### Crystals that contain sulfur and their calculated maximum zone-centre phonon frequency without LO shift, mean nearest-neighbour distance and electronic permittivity

The following values are calculated, not measured: maximum zone-centre phonon frequency without LO shift, mean nearest-neighbour distance and electronic permittivity for 13 crystals that contain sulfur, obtained with PBEsol in Quantum ESPRESSO 7.5. The mean atomic mass is not a result of the calculations. It follows directly from the formula.

| crystal | structure | max. phonon at Γ, no LO shift (cm⁻¹) | mean nearest-neighbour distance (Å) | electronic relative permittivity | mean atomic mass (u) |
|---|---|---|---|---|---|
| KPH2SO3 | Cm | 2301.25 | 1.506 | 2.808 | 19.0 |
| CaSO4 | Cmcm | 1126.32 | 1.630 | 2.750 | 22.7 |
| CaAl2S4 | I-4 | 463.95 | 2.334 | 5.081 | 31.8 |
| SiGeS4 | I-4 | 523.33 | 2.152 | 5.900 | 38.2 |
| Na2SnAs2S6 | P-3 | 372.64 | 2.437 | 7.306 | 46.1 |
| ScAgS2 | P3m1 | 355.61 | 2.478 | 8.896 | 54.2 |
| Zn3SeS2 | P3m1 | 334.07 | 2.341 | 6.562 | 56.5 |
| SnS2 | I-42d | 347.09 | 2.415 | 5.986 | 60.9 |
| Sr3SeS2 | P-3m1 | 254.13 | 3.010 | 5.048 | 67.7 |
| AlAuS2 | R-3m | 472.64 | 2.314 | 8.132 | 72.0 |
| Y2Se2S | P-6m2 | 379.84 | 2.737 | 6.439 | 73.6 |
| Cs4SeS4 | P-43m | 280.71 | 2.867 | 4.409 | 82.1 |
| MgPbSeS | P3m1 | 320.37 | 2.574 | 6.317 | 85.6 |

The maximum zone-centre phonon frequency without LO shift ranges from 254.13 cm⁻¹ for Sr3SeS2 to 2301.25 cm⁻¹ for KPH2SO3. On the whole, the maximum zone-centre phonon frequency without LO shift runs against the mean nearest-neighbour distance: where the mean nearest-neighbour distance is larger, the maximum zone-centre phonon frequency without LO shift is usually lower. This does not hold for Y2Se2S and Zn3SeS2. Although the mean nearest-neighbour distance of Y2Se2S is larger (2.737 Å compared with 2.341 Å), its maximum zone-centre phonon frequency without LO shift is higher (379.84 cm⁻¹ compared with 334.07 cm⁻¹).